## Density of states near the Fermi level and maximum atomic spin moment across crystals that contain niobium

The table lists density of states near the Fermi level and maximum atomic spin moment for 6 crystals that contain niobium, calculated with PBEsol in CP2K. The underlying structures come from a prior relaxation with r2SCAN.

<table>
<tr><th>crystal</th><th>structure</th><th>DOS within 0.2 eV of the Fermi level (states/eV per atom)</th><th>max. spin moment of an atom (μB)</th></tr>
<tr><td>Ba2NbFeO6</td><td>P4/mmm</td><td>0.2</td><td>3.8</td></tr>
<tr><td>Sr2NbFeO6</td><td>P4/mmm</td><td>0.2</td><td>3.6</td></tr>
<tr><td>Ta2Nb2CrN5</td><td>P-6m2</td><td>0.3</td><td>1.0</td></tr>
<tr><td>HfNbV2N4</td><td>P4/mmm</td><td>0.7</td><td>1.4</td></tr>
<tr><td>Nb2VCN2</td><td>I4mm</td><td>0.7</td><td>0.0</td></tr>
<tr><td>NbCo</td><td>WC type</td><td>1.7</td><td>0.0</td></tr>
</table>

Crystals with a higher density of states near the Fermi level mostly have a smaller maximum atomic spin moment. HfNbV2N4 departs from this. Its density of states near the Fermi level is higher than that of Ta2Nb2CrN5 (0.7 states/eV per atom against 0.3 states/eV per atom), yet its maximum atomic spin moment is larger (1.4 μB against 1.0 μB).